**Computed minimum direct gap, surface energy, ionisation energy and mean nearest-neighbour distance for a set of films with (001) faces that contain nitrogen**

The table contains 7 films with (001) faces that contain nitrogen. For each crystal it shows the minimum direct gap, surface energy, ionisation energy and mean nearest-neighbour distance, calculated with PBEsol in the unnamed plane-wave code.

| crystal | crystal structure | film | minimum direct gap (eV) | surface energy (J/m²) | ionisation energy (eV) | mean nearest-neighbour distance (Å) |
|---|---|---|---|---|---|---|
| AlN(001) | rock salt | 16.2 Å | 3.42 | 1.5 | 4.8 | 2.0156 |
| SiGeN2O(001) | P2_1 | 19.2 Å | 3.04 | 1.6 | 6.5 | 1.6991 |
| Ca2PN3(001) | Cmce | 16.8 Å | 2.69 | 1.2 | 4.2 | 1.8820 |
| Ca2VN3(001) | C2/c | 11.5 Å | 1.60 | 1.1 | 4.5 | 1.9647 |
| GeN2(001) | Pa-3 | 4.7 Å | 1.58 | 1.8 | 5.1 | 1.6048 |
| BeInN(001) | Cmce | 5.0 Å | 1.07 | 1.5 | 4.3 | 1.7678 |
| Sr2NF(001) | Fd-3m | 7.9 Å | 0.92 | 0.5 | 2.5 | 2.5254 |

The ionisation energy is highest for SiGeN2O(001), at 6.5 eV, and lowest for Sr2NF(001), at 2.5 eV. Crystals with a higher ionisation energy mostly have a higher surface energy as well. This is a tendency, not a strict rule. Compare SiGeN2O(001) and GeN2(001). SiGeN2O(001) has the higher ionisation energy, 6.5 eV against 5.1 eV. Its surface energy, however, is lower: 1.6 J/m² against 1.8 J/m².